# Films with (0001) faces that contain germanium: ionisation energy, electron affinity and minimum direct gap

The table lists ionisation energy, electron affinity and minimum direct gap for 6 films with (0001) faces that contain germanium. All values were calculated at the HSEsol level with VASP. The calculations use structures previously relaxed with PBEsol.

```
crystal           crystal structure                    film  ionisation energy (eV)  electron affinity (eV)  minimum direct gap (eV)
MgGeO3(0001)                    R-3                   4.6 Å                   6.283                    1.44                    4.929
Ge15P2N18(0001)                   –   8 Å, P at the surface                   6.606                    4.51                    2.132
Ge15As2N18(0001)                  –  8 Å, As at the surface                   6.411                    4.41                    2.083
Ge3N4(0001)                       –   8 Å, N at the surface                   6.816                    4.88                    1.936
Ge15Sb2N18(0001)                  –  8 Å, Sb at the surface                   5.716                    4.39                    1.330
Ge(0001)                   P6_3/mmc        13.1 Å, H-capped                   4.741                    3.87                    0.870
```

In most cases, the higher the ionisation energy, the larger the electron affinity. One exception: ionisation energy is 6.283 eV for MgGeO3(0001) and 5.716 eV for Ge15Sb2N18(0001), while electron affinity is 1.44 eV for MgGeO3(0001) and 4.39 eV for Ge15Sb2N18(0001), so the electron affinity of MgGeO3(0001) is smaller despite its higher ionisation energy. The largest value of electron affinity belongs to Ge3N4(0001) (4.88 eV), the smallest to MgGeO3(0001) (1.44 eV).